### Computed values of volume per atom, density and Fermi velocity for crystals that contain tantalum

GPAW 26.7.0 calculations with PBE provided the volume per atom, density and Fermi velocity of the 13 crystals that contain tantalum in the table. The column of mean atomic mass depends only on the formula of each crystal, not on the calculations.

```
crystal,structure,mean atomic mass (u),volume per atom (Å³),density (g/cm³),mean Fermi velocity (×10⁵ m/s)
TaMoB2,R-3m,74.63,11.59,10.7,5.2
TaNbN2,P3m1,75.47,13.15,9.5,3.2
ZrTaB2,R-3m,73.45,13.30,9.2,6.8
TiTaC,R3m,80.28,13.65,9.8,3.5
TiTaCu2,Pmm2,88.98,15.06,9.8,3.5
TiTaCuRu,P4mm,98.36,15.07,10.8,2.8
TiTaRe2,P2/m,150.31,15.82,15.8,5.2
TiTaRe2,Heusler,150.31,15.82,15.8,6.3
TiTaGe2,P4mm,93.52,16.77,9.3,5.1
Ta3V,Cmmm,148.45,17.23,14.3,3.7
Ta2AgAu,Pmmm,166.69,17.67,15.7,4.8
HfTaSnC,Pmm2,122.54,20.14,10.1,3.1
HfTa,P4/mmm,179.72,20.37,14.6,4.3
```

The highest and lowest values of the Fermi velocity are those of ZrTaB2 (6.8 ×10⁵ m/s) and TiTaCuRu (2.8 ×10⁵ m/s). The values show no systematic dependence of the density on the Fermi velocity.